**Point defects in crystals that contain silicon: calculated defect formation energy and maximum gap near the Fermi level**

For 9 point defects in crystals that contain silicon, the following table gives the defect formation energy and maximum gap near the Fermi level. These values come from calculations with PBE, carried out in ABINIT.

| crystal | crystal structure | defect | defect formation energy (eV) | max. gap near the Fermi level (eV) |
|---|---|---|---|---|
| SiO2 | P3_121 | O vacancy, cell of 26 atoms | 1.126 | 5.45 |
| SiGe2SnO8 | Cmm2 | O vacancy (next to 2 Ge and 1 Sn), cell of 23 atoms | 3.904 | 1.45 |
| Si5GeN8 | Pm | Ge-on-Si antisite (site 2 of 5), cell of 28 atoms | 2.312 | 3.74 |
| SiC | wurtzite | Si-on-C antisite, cell of 36 atoms | 4.790 | 1.64 |
| TiSiO4 | I-4 | Ti vacancy, cell of 23 atoms | 16.844 | 2.74 |
| Si3N4 | P31c | N vacancy (site 3 of 4), cell of 27 atoms | 3.249 | 1.23 |
| Si2GeSn3N8 | Pm | Li interstitial, cell of 29 atoms | -0.979 | 0.94 |
| Si3Ge2O10 | Imm2 | Ge-on-Si antisite (site 1 of 2), cell of 30 atoms | 3.470 | 4.24 |
| Si2GeSnO8 | Cmmm | O vacancy (next to 1 Ge and 2 Si), cell of 23 atoms | 3.957 | 2.57 |

For this set of crystals, the maximum gap near the Fermi level and the defect formation energy vary largely independently of one another. If we separate out the 3 crystals that contain tin, their mean maximum gap near the Fermi level is 1.65 eV, while the others average 3.17 eV. The maximum gap near the Fermi level ranges from 0.94 eV for the Li interstitial in Si2GeSn3N8 up to 5.45 eV for the O vacancy in SiO2, so these two crystals mark the smallest and the largest maximum gap near the Fermi level in the table.

Each defect here is neutral, and its energy is calculated for atoms exchanged with the pure elements.